**Table of mean nearest-neighbour distance, shear modulus, elastic constant C12 and density for crystals of space group P3m1**

Calculated values, MACE-MPA-0 in MACE 0.3.16: mean nearest-neighbour distance, shear modulus, elastic constant C12 and density for 13 crystals of space group P3m1, one row per crystal. Not all of these crystals are known to be makeable. Calculations like these cannot settle that, and some exist only on paper.

```
crystal    mean nearest-neighbour distance (Å)  shear modulus (GPa)  C12 (GPa)  density (g/cm³)
MgHgTe2                                   2.84                   13         30             5.56
MnSnPN                                    2.06                   18         37             5.41
Al3Sb2As                                  2.58                   26         38             4.01
Si3GeSn2                                  2.45                   26         47             4.26
CaZn2CdO4                                 2.09                   20         79             4.82
Al3GaPN3                                  1.98                   71         90             3.64
TaNbSi                                    2.56                   27        111             9.70
Y3Sc2AlN6                                 2.30                  116        123             5.12
Al3NiCuPt                                 2.54                   34        129             8.33
Ta4GeSnC4                                 2.14                   25        134            10.23
Al3Pt4Ir                                  2.55                   61        154            14.65
TiNb4VN6                                  2.15                   98        189             7.41
TaVMoC3                                   2.14                  163        220             9.78
```

I see a tendency for the shear modulus to be higher where the elastic constant C12 is higher. Ta4GeSnC4 and Al3GaPN3 do not fit the trend: elastic constant C12 134 GPa against 90 GPa, yet shear modulus 25 GPa against 71 GPa, so the shear modulus of Ta4GeSnC4 is lower. TaVMoC3 has the highest elastic constant C12 in the table (220 GPa), and MgHgTe2 has the lowest elastic constant C12 (30 GPa). Taking only the 3 crystals that contain tantalum, I get a mean elastic constant C12 of 155 GPa. The others give 92 GPa.